# Volume per atom, density and minimum direct gap for a set of crystals that contain cobalt

Calculations with LDA in CP2K 2026.2 were performed for 9 crystals that contain cobalt, and the resulting volume per atom, density and minimum direct gap are collected in the table below.

| crystal | volume per atom (Å³) | density (g/cm³) | minimum direct gap (eV) |
|---|---|---|---|
| CdCo2SnO6 (R3) | 10.2 | 7.225 | 0.7 |
| ZrCoP (half-Heusler) | 14.6 | 6.859 | 2.0 |
| NaCoO2 (R-3m) | 8.9 | 5.320 | 0.9 |
| ZrCoBi (half-Heusler) | 18.9 | 10.525 | 1.7 |
| AlCoO3 (R-3) | 8.3 | 5.383 | 1.2 |
| VCoSi (half-Heusler) | 12.5 | 6.089 | 1.0 |
| ZrTiCo2P2 (P-4m2) | 13.7 | 6.436 | 1.6 |
| TiCoAs (half-Heusler) | 13.8 | 7.289 | 2.2 |
| ZrCoSb (half-Heusler) | 17.8 | 8.433 | 1.8 |

For most entries, a larger minimum direct gap is accompanied by a larger volume per atom. This does not hold for TiCoAs and ZrCoBi. The minimum direct gap of TiCoAs is larger (2.2 eV against 1.7 eV), but its volume per atom is smaller (13.8 Å³ against 18.9 Å³). The 3 crystals that contain oxygen have a mean minimum direct gap of 0.9 eV, the others one of 1.7 eV.